Computed band gaps of selected crystals that contain magnesium

For 9 crystals that contain magnesium, the band gaps given here were calculated with PBE+D3, using GPAW. The calculations start from structures that had already been relaxed at the LDA level. Unlike the other columns, the mean atomic mass is obtained from the formula alone and not from the calculations.

| crystal | structure | mean atomic mass (u) | band gap (eV) |
|---|---|---|---|
| MgZnSe2 | P6_3mc | 62 | 1.81 |
| Mg2Cd2SeS3 | Pmm2 | 56 | 1.80 |
| MgSnO3 | R-3 | 38 | 2.92 |
| MgSiO3 | R-3 | 20 | 6.39 |
| Mg3SeS2 | P-3m1 | 36 | 2.07 |
| Mg2PbBiBr3 | P4/mmm | 101 | 0.00 |
| Mg2PbSbBr3 | P4/mmm | 88 | 0.00 |
| Mg2PbAsBr3 | P4/mmm | 81 | 0.00 |
| Mg2PbPBr3 | P4/mmm | 75 | 0.00 |

Averaged over the 4 crystals that contain lead, the band gap is 0.00 eV. For the others it is 3.00 eV. The band gap and the mean atomic mass tend to move in opposite directions: where the band gap is larger, the mean atomic mass is mostly lower. One departure from this pattern concerns MgZnSe2 and Mg2Cd2SeS3. The band gap of MgZnSe2 is larger (1.81 eV against 1.80 eV), while its mean atomic mass is higher (62 u against 56 u). Whether each of these crystals can actually be synthesized is not shown by such calculations. Some are known only as hypothetical structures.